**Calculated distance to the site's neighbours and change in volume per atom of point defects in crystals that contain zirconium**

The 12 point defects in crystals that contain zirconium considered here were each calculated with PBE+D3(BJ), using GPAW, and their distance to the site's neighbours and change in volume per atom are collected in the table.

```
crystal,crystal structure,defect,mean distance to neighbours (Å),change in volume (%)
ZrTiSe4,P2/m,"25% Bi, −1.5% biaxial strain in the (100) plane",2.9943,7.16
ZrSnS4,P3m1,25% Sb,3.0529,4.29
ZrTi2S6,P-3m1,"Bi-doped, cell of 36 atoms",2.6561,1.69
ZrPdWS6,Cm,"Bi-doped, cell of 27 atoms",2.9524,1.59
ZrSnSeS3,P3m1,"Bi-doped, cell of 24 atoms",2.7116,1.43
ZrCl3,P6_3/mcm,"Hf-doped, cell of 24 atoms",2.5126,-0.04
ZrSnTe4,P-3m1,"Sb-doped, cell of 24 atoms",2.9629,-0.12
ZrBr3,P6_3/mcm,16.7% Ti,2.6224,-0.52
Zr2HfSeS5,P3m1,"As-doped, cell of 36 atoms",2.7293,-0.67
ZrHf2Se6,P-3m1,4.17% P,2.5549,-1.15
ZrHf2Se3S3,P3m1,"V-doped, cell of 36 atoms",2.4946,-1.87
ZrSeS,C2/m,25% N,2.0533,-3.10
```

In the majority of cases, the crystals of larger change in volume per atom are also those of larger distance to the site's neighbours. An exception is Bi-doped ZrTi2S6. Its change in volume per atom (1.69 %) is larger than that of Sb-doped ZrSnTe4 (-0.12 %), yet its distance to the site's neighbours, 2.6561 Å, is smaller than the 2.9629 Å of Sb-doped ZrSnTe4.